### Data set of band gap and ionisation energy for films that contain strontium

Here you will find calculated values of the band gap and ionisation energy for 9 films that contain strontium. The calculations were done with PBEsol in GPAW.

```
crystal           crystal structure                    film  band gap (eV)  ionisation energy (eV)
SrHf2PbO6(100)                I-42m                  11.4 Å           2.93                   5.729
Sr2InPO6(110)                 Fm-3m                   5.4 Å           1.97                   4.717
SrZn2Sb2(11-20)               P-3m1                   4.5 Å           1.22                   4.286
SrCd2Sb2(11-20)                   –  9 Å, Sb at the surface           0.67                   3.981
SrZnCdAs2(11-20)               P3m1                   6.5 Å           0.39                   3.946
SrZn2P2(11-20)                P-3m1                   8.1 Å           1.20                   3.904
SrO(001)                  rock salt                  10.3 Å           2.54                   3.635
BaSrZnAs2(11-20)               P3m1                   4.4 Å           0.26                   3.037
Sr2IN(11-20)                   R-3m                   5.9 Å           0.37                   2.813
```

- Crystals with a larger band gap mostly have a higher ionisation energy as well, though not in every case.
- Compare SrO(001) with SrCd2Sb2(11-20). Although SrO(001) has the larger band gap (2.54 eV, against 0.67 eV for SrCd2Sb2(11-20)), its ionisation energy of 3.635 eV is lower than the 3.981 eV of SrCd2Sb2(11-20).
- The band gap ranges from 0.26 eV for BaSrZnAs2(11-20) to 2.93 eV for SrHf2PbO6(100).